We ran PBE calculations in GPAW for 16 films that contain boron. The table gives the resulting electron affinity, mean nearest-neighbour distance and band gap for each of them.

```
crystal         crystal structure                    film  electron affinity (eV)  mean nearest-neighbour distance (Å)  band gap (eV)
BN(110)               zinc blende                  12.8 Å                    4.16                               1.5374            2.5
AlB2N3(010)                    Cm                   5.3 Å                    2.73                               1.5272            2.5
Al3BP4(010)                    Cm                   3.7 Å                    3.98                               2.1070            1.8
CsBSe3(001)                P2_1/c                   6.1 Å                    2.94                               2.3262            1.6
In2BAs3(11-20)               P3m1                   4.1 Å                    3.78                               2.3211            1.5
Al3B2P5(100)                 Imm2                   3.6 Å                    4.20                               2.0596            1.4
B2SbAs(11-20)                P3m1                   3.6 Å                    4.27                               2.0337            0.9
Al2B3As5(100)                  C2                  12.4 Å                    3.72                               2.1840            0.9
CaPbB4C4(100)                I422                   5.4 Å                    3.86                               1.6824            0.7
BP(10-10)                wurtzite                   8.3 Å                    4.44                               1.9094            0.7
InBP2(11-20)                 P3m1                   7.3 Å                    4.25                               2.1000            0.6
GaBSb2(11-20)                 R3m                   8.1 Å                    4.31                               2.3678            0.3
AlBAs2(110)                  C2/m                   3.5 Å                    4.57                               2.0168            0.3
BSb(110)                        –  8 Å, Sb at the surface                    4.55                               2.2369            0.2
BAs(110)              zinc blende                  11.9 Å                    4.92                               2.0567            0.2
B2SbP(110)                      –   8 Å, P at the surface                    4.75                               2.0485            0.2
```

On the whole, the band gap and the electron affinity run against each other: where the band gap is larger, the electron affinity tends to be smaller. An exception to this trend shows up with BN(110) and Al2B3As5(100). Although BN(110) has the larger band gap of the two (2.5 eV against 0.9 eV), its electron affinity is larger, at 4.16 eV against 3.72 eV.